We calculated the effective hole mass and volume per atom of 8 crystals that contain aluminium with PBE, using VASP 6.6.1, and the results are given below. The mean atomic mass followed directly from the chemical formula.

| crystal | structure | hole mass (mₑ) | mean atomic mass (u) | volume per atom (Å³) |
|---|---|---|---|---|
| Al3GaIn2As6 | Cm | 0.1 | 69 | 25.422 |
| AlIn3P4 | Pmm2 | 0.2 | 62 | 24.877 |
| Al2Ga2InAs4P | Cm | 0.1 | 64 | 24.108 |
| Al3Ga2As5 | I-4m2 | 0.2 | 60 | 23.630 |
| Al2InP3 | Cmc2_1 | 0.4 | 44 | 22.486 |
| Al8SbP7 | Cm | 0.3 | 35 | 21.868 |
| Al2GaBN4 | Cm | 0.6 | 24 | 9.842 |
| Al2BN3 | P6_3mc | 0.9 | 18 | 9.146 |

For the crystals that contain arsenic, 3 in all, the mean effective hole mass came to 0.1 mₑ. The others averaged 0.5 mₑ. Crystals with a larger effective hole mass mostly had a lower mean atomic mass. Al2InP3 and Al8SbP7 went against this. Al2InP3 had the larger effective hole mass, 0.4 mₑ against 0.3 mₑ, but its mean atomic mass, 44 u, was higher than the 35 u of Al8SbP7. Volumes from PBE are usually a little larger than measured ones, which makes the densities slightly too low.